**Calculated mean nearest-neighbour distance and band gap of crystals that contain gallium**

For 11 crystals that contain gallium, the mean nearest-neighbour distance and band gap were calculated with SCAN, using VASP 6.6.1. The values are collected below. Unlike the other columns, the mean atomic mass comes from the formula, not from the calculations.

```
crystal       structure  mean nearest-neighbour distance (Å)  band gap (eV)  mean atomic mass (u)
AlGa2In3Sb6        P31m                                2.704           0.00                103.45
GaIn          CsCl type                                3.070           0.00                 92.27
Ga6CoIr          Pmn2_1                                2.361           0.00                 83.69
Ga3Sb2P            Imm2                                2.462           0.27                 80.61
AlGa2SbAs2         P3m1                                2.485           0.00                 73.01
ScGa3        Cu3Au type                                2.878           0.00                 63.53
Y2Sc5GaN8          C222                                2.253           0.74                 36.52
Al3Ga2InN6           Cm                                1.912           2.37                 34.94
Sc3GaN4            R-3m                                2.206           0.89                 32.58
GaBPN              P3m1                                1.777           0.77                 31.38
GaAlN2            P-4m2                                1.902           3.34                 31.18
```

Averaged over the 5 crystals that contain nitrogen, the band gap is 1.62 eV. Over the rest it is 0.05 eV. As a tendency, the crystals with the larger mean nearest-neighbour distances are those with the smaller band gaps, with some exceptions. Al3Ga2InN6 and GaBPN go the other way. Although the mean nearest-neighbour distance of Al3Ga2InN6 is larger (1.912 Å versus 1.777 Å), its band gap of 2.37 eV is larger than the 0.77 eV found for GaBPN.